15 crystals of space group I4/mmm that contain carbon, each with its elastic constant C44 and density. The numbers come from my SevenNet-l3i5 calculations in SevenNet 0.13.0.

\begin{tabular}{lrr}
\hline
crystal & C44 (GPa) & density (g/cm³) \\
\hline
Ti3C2N & 157 & 5.0 \\
HfTi2C3 & 151 & 7.7 \\
Hf3C2N & 143 & 12.9 \\
Zr4TaC5 & 134 & 7.9 \\
Zr3C2N & 125 & 6.7 \\
TaNb2C3 & 118 & 9.8 \\
TiTa2V2C5 & 118 & 9.2 \\
HfCr2CN2 & 107 & 8.7 \\
Zr5CN4 & 105 & 7.0 \\
TiTa2Cr2C5 & 99 & 9.4 \\
TiTa2Mo2C5 & 80 & 10.2 \\
Cd4CF4 & 15 & 6.9 \\
TmAg2B2C & 6 & 8.4 \\
Ag2BC2 & 3 & 6.5 \\
Pt2BC2 & 1 & 12.9 \\
\hline
\end{tabular}

The elastic constant C44 does not track the density here, as far as I can see.